## Calculated defect formation energy and maximum shift of a host atom of bismuth vacancies in crystals that contain bismuth

The values of defect formation energy and maximum shift of a host atom in this table are calculated, not measured. They come from SevenNet-0 runs in SevenNet 0.13.0 for 13 bismuth vacancies in crystals that contain bismuth.

```
crystal      crystal structure                                                defect  defect formation energy (eV)  max. shift of a host atom (Å)
Sc2InBiN4               P4/mmm                          Bi vacancy, cell of 31 atoms                          −1.7                            0.1
Rb3Bi                 P6_3/mmc                          Bi vacancy, cell of 23 atoms                          −0.4                            0.5
InBiH6                  P4/mmm                          Bi vacancy, cell of 31 atoms                          −0.4                            0.5
CuBiSeO                 P4/nmm                          Bi vacancy, cell of 31 atoms                           0.7                            0.2
GeBi2Te4                     –     Bi vacancy (site 2 of 2), sheet, cell of 27 atoms                           1.1                            0.2
Bi2Sb2Te5Se                 Cm  Bi vacancy (next to 2 Se and 4 Te), cell of 29 atoms                           1.3                            0.4
InBi2SbTe6                   –     Bi vacancy (site 2 of 2), sheet, cell of 19 atoms                           1.4                            2.0
CaMg2Bi2                 P-3m1                          Bi vacancy, cell of 29 atoms                           2.0                            0.4
Rh2Bi             antifluorite                          Bi vacancy, cell of 23 atoms                           2.2                            1.1
Li5Bi                      R32                          Bi vacancy, cell of 23 atoms                           2.9                            0.3
Sc2AlBiO6                   R3                          Bi vacancy, cell of 39 atoms                           3.2                            0.3
Bi2SeO2                 I4/mmm                          Bi vacancy, cell of 24 atoms                           3.4                            0.2
Li2NbBiO6                   R3                          Bi vacancy, cell of 39 atoms                           4.9                            0.9
```

The defect formation energy is highest for the Bi vacancy in Li2NbBiO6, with 4.9 eV. It is lowest for the Bi vacancy in Sc2InBiN4, with −1.7 eV. The maximum shift of a host atom and the defect formation energy show no clear relation in this table.